Transverse speed of sound and maximum zone-centre phonon frequency without LO shift of crystals that contain scandium

The table below lists the transverse speed of sound and maximum zone-centre phonon frequency without LO shift of 11 crystals that contain scandium, calculated with MACE-MPA-0+D3(BJ) in MACE 0.3.16.

| crystal | structure | transverse speed of sound (km/s) | max. phonon at Γ, no LO shift (cm⁻¹) |
|---|---|---|---|
| ScInCu2O4 | C2/m | 2.575 | 654.48 |
| Sc2TaNbO8 | P2 | 3.402 | 805.71 |
| Sc2GaInO6 | P-6m2 | 3.528 | 690.14 |
| ScGa2N3 | Imm2 | 3.562 | 613.40 |
| ScAlGa2O6 | R3 | 4.224 | 683.91 |
| Sc2AlGa2N5 | C2/m | 4.372 | 632.58 |
| Sc2AlGaO6 | R3 | 4.476 | 671.34 |
| Sc7AlN8 | Fmm2 | 4.545 | 582.51 |
| Y2Sc2AlN5 | C2/m | 4.934 | 621.38 |
| Sc2Al2InN5 | R3m | 5.029 | 683.25 |
| Sc4AlN5 | R-3m | 6.135 | 687.70 |

The highest maximum zone-centre phonon frequency without LO shift here is that of Sc2TaNbO8, 805.71 cm⁻¹, and the lowest is found for Sc7AlN8, 582.51 cm⁻¹. For this set of crystals, the maximum zone-centre phonon frequency without LO shift neither rises nor falls consistently with the transverse speed of sound. The mean maximum zone-centre phonon frequency without LO shift is 701.12 cm⁻¹ among the 5 crystals that contain oxygen and 636.80 cm⁻¹ among the remainder.